Calculated quantities: defect formation energy and maximum shift of a host atom. Set: 8 point defects in crystals that contain sulfur. Method: LDA. Program: SIESTA.

<table>
<tr><th>crystal</th><th>crystal structure</th><th>defect</th><th>defect formation energy (eV)</th><th>max. shift of a host atom (Å)</th></tr>
<tr><td>Ge2SeS</td><td>–</td><td>S-on-Se antisite, sheet, cell of 36 atoms</td><td>-0.4</td><td>0.102</td></tr>
<tr><td>Mo4TeSeS6</td><td>Cm</td><td>Mo vacancy (site 4 of 4), cell of 23 atoms</td><td>4.9</td><td>0.568</td></tr>
<tr><td>HfS2</td><td>CdI2 type</td><td>S interstitial, −1% biaxial strain in the (0001) plane, cell of 28 atoms</td><td>4.2</td><td>1.043</td></tr>
<tr><td>CrCuS2</td><td>R3m</td><td>Cr vacancy, +3% biaxial strain in the (0001) plane, cell of 27 atoms</td><td>1.7</td><td>0.296</td></tr>
<tr><td>ZrSn3S8</td><td>C2/m</td><td>H interstitial, cell of 25 atoms</td><td>-0.3</td><td>0.114</td></tr>
<tr><td>SnS2</td><td>CdI2 type</td><td>Sn interstitial, cell of 28 atoms</td><td>3.2</td><td>0.510</td></tr>
<tr><td>VCrS4</td><td>P-6m2</td><td>S vacancy (next to 3 V), cell of 23 atoms</td><td>2.3</td><td>0.394</td></tr>
<tr><td>TiWSeS3</td><td>P3m1</td><td>Ti vacancy, cell of 23 atoms</td><td>4.7</td><td>0.999</td></tr>
</table>

The largest value of defect formation energy is found for the Mo vacancy in Mo4TeSeS6, the smallest for the S-on-Se antisite in Ge2SeS. The two values are 4.9 eV and -0.4 eV. The data show a tendency for a higher defect formation energy to go with a larger maximum shift of a host atom. The tendency does not hold for the Mo vacancy in Mo4TeSeS6 compared with the S interstitial in HfS2. Although the defect formation energy of the Mo vacancy in Mo4TeSeS6 is higher (4.9 eV against 4.2 eV), its maximum shift of a host atom, 0.568 Å, is smaller than the 1.043 Å of the S interstitial in HfS2. All defects are treated as neutral, with energies given for exchange of atoms with the pure elements.